VASP calculations with r2SCAN supplied the volume per atom, effective electron mass and band gap of the 11 crystals that contain aluminium tabulated below.

```
crystal        structure  volume per atom (Å³)  electron mass (mₑ)  band gap (eV)
NbAlSi2O8          I-4m2                 9.690                1.62          3.614
AlGaIn6N8           P3m1                14.310                0.08          0.685
AlGaIn2S6          P-6m2                20.884                0.15          0.759
AlIn6As7              Cm                27.587                0.03          0.370
LuScAl2Se6        P2_1/c                23.334                1.28          0.820
LuAl2InO6             R3                10.144                0.39          3.530
AlGa2In3As2P4         Cm                23.716                0.10          1.150
Al2InSbAs2         I-4m2                26.819                0.11          1.104
Al2BN3            P6_3mc                 8.973                0.49          4.953
AlGa2N3           P6_3mc                11.089                0.23          2.967
LaLuAl2O6             Pm                12.092                0.57          2.693
```

Crystals with a larger band gap tend to have a smaller volume per atom. AlGa2In3As2P4 runs against this tendency: its band gap of 1.150 eV is larger than that of AlGaIn6N8 (0.685 eV), yet its volume per atom, 23.716 Å³, is larger than the 14.310 Å³ of AlGaIn6N8.